## Computed basal-plane phonon-limited resistivity at 300 K, volume per atom and electron–phonon coupling constant, crystals of two elements

This table holds basal-plane phonon-limited resistivity at 300 K, volume per atom and electron–phonon coupling constant of 6 crystals of two elements, all worked out by calculation in the unnamed plane-wave code with PBEsol.

\begin{tabular}{lrrr}
\hline
crystal & basal-plane phonon-limited resistivity at 300 K (μΩ cm) & volume per atom (Å³) & electron–phonon coupling λ \\
\hline
Ti3N2 (R-3m) & 61 & 10.9 & 0.32 \\
AuPd3 (I4/mmm) & 9 & 15.1 & 0.24 \\
Mo2P3 (P-6m2) & 20 & 15.2 & 0.21 \\
Ta4Al3 (P6/mmm) & 67 & 16.3 & 0.88 \\
Sc6O (P-31m) & 99 & 20.1 & 0.44 \\
In2Pd (P4/mmm) & 12 & 20.8 & 0.43 \\
\hline
\end{tabular}

The lowest basal-plane phonon-limited resistivity at 300 K is that of AuPd3, 9 μΩ cm. The highest is that of Sc6O, 99 μΩ cm. As a rule, though with exceptions, a crystal with a higher basal-plane phonon-limited resistivity at 300 K here also has a larger electron–phonon coupling constant. One exception: Ti3N2 has a higher basal-plane phonon-limited resistivity at 300 K than In2Pd, 61 μΩ cm against 12 μΩ cm, but a smaller electron–phonon coupling constant, 0.32 against 0.43.